Calculated volume per atom, Debye temperature and density of crystals of space group P-4m2

The table below lists the volume per atom, Debye temperature and density of 13 crystals of space group P-4m2, calculated with HSE06 in the unnamed code.

```
crystal,volume per atom (Å³),elastic Debye temperature (K),density (g/cm³)
ScAlN2,12.3,641.6,3.37
ZnSiP2,19.0,508.6,3.39
ZrTiNi2Ge2,15.7,475.5,7.09
Al3CuP2S2,19.6,472.2,2.87
ZnGeP2,20.1,437.8,4.14
Ti2NiPtGe2,16.1,406.5,8.53
Al3CuP2Se2,21.2,393.0,3.57
Al3CuP2Te2,23.8,340.2,4.03
Zn2SeO,16.6,321.8,5.63
MgCdS2,24.0,277.0,3.47
MgCdSe2,27.6,216.1,4.43
Cd2SeO,21.4,201.9,6.19
MgCdTe2,34.5,177.2,4.71
```

Of all entries, MgCdTe2 has the lowest Debye temperature at 177.2 K, and ScAlN2 the highest at 641.6 K. In general, the Debye temperature tends to be lower where the volume per atom is larger, though not in every case. For ZnGeP2 (volume per atom 20.1 Å³, Debye temperature 437.8 K) and Zn2SeO (volume per atom 16.6 Å³, Debye temperature 321.8 K), the tendency fails: the larger volume per atom belongs to ZnGeP2, yet its Debye temperature is higher.